**Films with (010) faces that contain platinum: density of states near the Fermi level and work function**

Values of density of states near the Fermi level and work function are given for 9 films with (010) faces that contain platinum. All were calculated with LDA in GPAW.

```json
[
  {"crystal": "CaHfPt2(010)", "crystal structure": "Amm2", "film": "6.8 Å", "DOS within 0.2 eV of the Fermi level (states/eV per atom)": 0.718, "work function (eV)": 3.6},
  {"crystal": "Pt2SiGe(010)", "crystal structure": "Pmc2_1", "film": "11.9 Å", "DOS within 0.2 eV of the Fermi level (states/eV per atom)": 0.425, "work function (eV)": 4.9},
  {"crystal": "NiPtSi2(010)", "crystal structure": "Pmc2_1", "film": "11.5 Å", "DOS within 0.2 eV of the Fermi level (states/eV per atom)": 0.486, "work function (eV)": 4.9},
  {"crystal": "PdPtSi2(010)", "crystal structure": "P2_1/m", "film": "5.3 Å", "DOS within 0.2 eV of the Fermi level (states/eV per atom)": 0.382, "work function (eV)": 5.0},
  {"crystal": "FeCo2Pt(010)", "crystal structure": "C2/m", "film": "3.9 Å", "DOS within 0.2 eV of the Fermi level (states/eV per atom)": 1.263, "work function (eV)": 5.0},
  {"crystal": "NiPtGe2(010)", "crystal structure": "Pmc2_1", "film": "17.8 Å", "DOS within 0.2 eV of the Fermi level (states/eV per atom)": 0.426, "work function (eV)": 5.0},
  {"crystal": "PtIrGe2(010)", "crystal structure": "Pmn2_1", "film": "11.0 Å", "DOS within 0.2 eV of the Fermi level (states/eV per atom)": 0.505, "work function (eV)": 5.1},
  {"crystal": "Pt3Se4S2(010)", "crystal structure": "Cm", "film": "7.4 Å", "DOS within 0.2 eV of the Fermi level (states/eV per atom)": 0.518, "work function (eV)": 5.3},
  {"crystal": "Pt2TeSeS2(010)", "crystal structure": "Cm", "film": "7.5 Å", "DOS within 0.2 eV of the Fermi level (states/eV per atom)": 0.569, "work function (eV)": 5.4}
]
```

The highest density of states near the Fermi level in the table belongs to FeCo2Pt(010) (1.263 states/eV per atom), the lowest density of states near the Fermi level to PdPtSi2(010) (0.382 states/eV per atom). A relation between density of states near the Fermi level and work function cannot be made out from these values. The 3 crystals that contain silicon have a mean density of states near the Fermi level of 0.431 states/eV per atom, the remaining ones a mean of 0.666 states/eV per atom.